We ran r2SCAN calculations in the unnamed plane-wave code for 10 crystals of space group P3m1, and the table shows the resulting elastic constant C11, elastic constant C33 and maximum zone-centre phonon frequency without LO shift.

| crystal | C11 (GPa) | C33 (GPa) | max. phonon at Γ, no LO shift (cm⁻¹) |
|---|---|---|---|
| GeSnPb4 | 55.28 | 58 | 167.2 |
| Cd4TeSe3 | 68.32 | 78 | 193.4 |
| Zn3TeS2 | 112.98 | 126 | 331.1 |
| Al3AsPN | 149.68 | 233 | 683.0 |
| SiGe7 | 159.07 | 176 | 401.7 |
| Al2CuPt | 189.37 | 275 | 375.0 |
| NbMoSi | 232.13 | 262 | 427.6 |
| SiSnC2 | 351.67 | 436 | 805.5 |
| TaNbC | 460.77 | 491 | 635.4 |
| Ta2WCN2 | 680.18 | 882 | 722.0 |

As a rule of thumb for this set, the higher the maximum zone-centre phonon frequency without LO shift, the higher the elastic constant C33, with some exceptions. An example that goes the other way: the maximum zone-centre phonon frequency without LO shift of Al3AsPN (683.0 cm⁻¹) is higher than that of Al2CuPt (375.0 cm⁻¹), and still Al3AsPN has a lower elastic constant C33, 233 GPa compared with 275 GPa. The maximum zone-centre phonon frequency without LO shift spans from 167.2 cm⁻¹ for GeSnPb4 up to 805.5 cm⁻¹ for SiSnC2. The 3 crystals that contain carbon have a mean maximum zone-centre phonon frequency without LO shift of 721.0 cm⁻¹. The others average 368.4 cm⁻¹.